Below, the table shows the defect formation energy, outward shift of the neighbours, gap between filled and empty levels and maximum shift of a host atom of 14 point defects in crystals that contain mercury, as we calculate them with PBEsol in VASP.

| crystal | crystal structure | defect | defect formation energy (eV) | mean outward shift of neighbours (Å) | gap between filled and empty levels (eV) | max. shift of a host atom (Å) |
|---|---|---|---|---|---|---|
| Cd3HgSe4 | P-43m | Cd-on-Hg antisite, cell of 32 atoms | −0.74 | 0.0 | 0.2 | 0.02 |
| Be2Hg5Te7 | R3m | Hg vacancy (site 4 of 5), cell of 41 atoms | 0.92 | −0.4 | 0.0 | 0.41 |
| Zn2HgTe2Se | P3m1 | Te vacancy (next to 3 Hg and 1 Zn), cell of 23 atoms | 1.21 | −0.4 | 0.2 | 0.72 |
| MgCd2Hg3Te6 | P3m1 | Te vacancy (next to 3 Hg and 1 Mg), cell of 35 atoms | 1.44 | 0.0 | 0.4 | 1.61 |
| Hg6Te3Se2S | P3m1 | Hg-on-Se antisite (site 2 of 2), cell of 36 atoms | 1.54 | 0.2 | 0.0 | 0.47 |
| Hg6Te5S | P3m1 | Te-on-Hg antisite (site 3 of 6), cell of 36 atoms | 1.67 | 0.0 | 0.1 | 0.24 |
| Cd2HgTe3 | I-4m2 | Te vacancy (next to 2 Cd and 2 Hg), cell of 29 atoms | 1.87 | −0.1 | 0.5 | 0.94 |
| Zn6CdHgS8 | P3m1 | S vacancy (site 1 of 8), cell of 47 atoms | 1.88 | −0.4 | 0.8 | 0.53 |
| Zn3Hg2Se3S2 | R3m | Hg vacancy (next to 3 S and 1 Se), cell of 29 atoms | 1.92 | −0.2 | 0.0 | 0.24 |
| MgZnHg3Te5 | Imm2 | Hg vacancy (site 1 of 3), cell of 29 atoms | 1.93 | −0.3 | 0.0 | 0.38 |
| CdHgTeSe | Pmm2 | Se vacancy, cell of 31 atoms | 2.09 | −0.1 | 0.6 | 0.87 |
| Zn3HgS4 | P3m1 | S vacancy (site 6 of 8), cell of 47 atoms | 3.70 | −0.2 | 0.8 | 0.62 |
| Zn2CdHgS4 | P3m1 | Zn vacancy (site 2 of 2), cell of 31 atoms | 3.80 | 0.0 | 0.0 | 0.25 |
| Mg2HgTe2Se | I-4m2 | Mg vacancy, +2.4% biaxial strain in the (001) plane, cell of 29 atoms | 3.82 | −0.2 | 0.0 | 0.38 |

We find no clear connection between the outward shift of the neighbours and the defect formation energy of these crystals. The highest defect formation energy we find is that of the Mg vacancy in Mg2HgTe2Se, 3.82 eV, and the lowest defect formation energy is that of the Cd-on-Hg antisite in Cd3HgSe4, −0.74 eV.